### Crystals of space group R3m: band gaps

The following table gives the band gaps of 8 crystals of space group R3m. The values are results of revPBE calculations carried out in GPAW. Before these calculations, all structures were relaxed with r2SCAN. Unlike the other quantities, the mean atomic mass requires no calculation beyond the formula.

```
crystal   mean atomic mass (u)  band gap (eV)
GaAlAs2                  61.64            1.0
GeSnTeSe                 99.48            0.5
K4ZnAsP                  46.81            1.0
Tl3AsSe3                132.14            0.8
Lu3AsSe3                119.53            0.8
Al3AsSe3                 56.11            0.0
CdHgS2                   94.28            0.3
HgRuP2                   90.90            0.0
```

A mean band gap of 0.7 eV is found for the 5 crystals that contain arsenic, and of 0.3 eV for the rest. Ordering the crystals by band gap does not bring the mean atomic mass into any recognisable order. With revPBE, calculated band gaps generally fall short of those found by measurement.